Here are 8 crystals of space group Pm, each with its mean nearest-neighbour distance, effective electron mass, formation energy and density. None of these numbers is measured. They come from rev-vdW-DF2 calculations that I ran in CP2K. Whether each of these crystals can be made is not something these calculations reveal, and some of them are known only on paper.

```
crystal,mean nearest-neighbour distance (Å),electron mass (mₑ),formation energy (eV/atom),density (g/cm³)
CsSrBr2Cl,3.103,0.37,-2.351,3.4
Nb3Al3N8,1.908,1.03,-1.086,4.1
Si2Ge3SnN8,1.813,0.29,-0.272,4.7
Ge2Sn2TeSe3,2.732,0.28,-0.303,5.5
Ge3SnTe2Se2,2.733,0.24,-0.259,5.5
Bi4Se4I3Br,2.938,0.30,-0.589,6.7
WMo3Te4Se3S,2.582,0.81,-0.407,7.3
W3MoTe4S4,2.533,0.54,-0.483,8.0
```

I see a general tendency for the effective electron mass to be smaller when the formation energy is higher. It is a tendency, not a law. WMo3Te4Se3S and CsSrBr2Cl break the pattern. With -0.407 eV/atom, WMo3Te4Se3S has the higher formation energy (against -2.351 eV/atom for CsSrBr2Cl), while its effective electron mass of 0.81 mₑ is larger than the 0.37 mₑ of CsSrBr2Cl.